The bulk modulus, lattice parameter a and elastic constant C44 of crystals of space group R-3c

I ran PBE calculations in Quantum ESPRESSO 7.5 for 6 crystals of space group R-3c, and the table gives the bulk modulus, lattice parameter a and elastic constant C44 that came out of them.

| crystal | bulk modulus (GPa) | a (Å) | C44 (GPa) |
|---|---|---|---|
| LaAlO3 | 180.72 | 5.4182 | 102 |
| AlCl3 | 35.85 | 6.0433 | 38 |
| In2O3 | 144.98 | 5.5777 | 54 |
| GaF3 | 36.12 | 5.1141 | 59 |
| AlH3 | 27.59 | 4.4938 | 50 |
| Al2O3 | 234.26 | 4.8169 | 132 |

The bulk modulus ranges from 27.59 GPa for AlH3 to 234.26 GPa for Al2O3. As a tendency, the elastic constant C44 and the bulk modulus rise together in this table. The tendency does not hold for GaF3 and In2O3. The elastic constant C44 of GaF3 is 59 GPa and that of In2O3 is 54 GPa, but the bulk modulus of GaF3, 36.12 GPa, is lower than the 144.98 GPa of In2O3. The 3 crystals that contain oxygen have a mean bulk modulus of 186.65 GPa, the others one of 33.19 GPa.